The table below lists the density, maximum zone-centre phonon frequency without LO shift and volume per atom of 7 crystals of four elements, which I calculated with PBE in VASP.

```
crystal	density (g/cm³)	max. phonon at Γ, no LO shift (cm⁻¹)	volume per atom (Å³)
Mg5TeSe2S2 (I-4m2)	2.9	343.84	26.59
Zn2BeHg2Te5 (R3m)	6.3	456.67	30.96
Zr2HfSnO8 (P-4m2)	7.2	644.28	11.61
SrNbAsO6 (P312)	4.6	709.79	13.98
Sr2ZrTiO6 (Amm2)	5.1	784.78	13.42
LaGeNO2 (Pmma)	7.3	867.28	11.79
Na2MgC2O6 (R-3)	2.6	1404.51	10.86
```

The volume per atom ranges from 10.86 Å³ for Na2MgC2O6 to 30.96 Å³ for Zn2BeHg2Te5. Sorting by volume per atom roughly reverses the order by maximum zone-centre phonon frequency without LO shift, since larger volumes per atom tend to come with lower maximum zone-centre phonon frequencies without LO shift. An exception is Sr2ZrTiO6: its volume per atom is larger than that of Zr2HfSnO8 (13.42 Å³ against 11.61 Å³), yet its maximum zone-centre phonon frequency without LO shift is higher (784.78 cm⁻¹ against 644.28 cm⁻¹).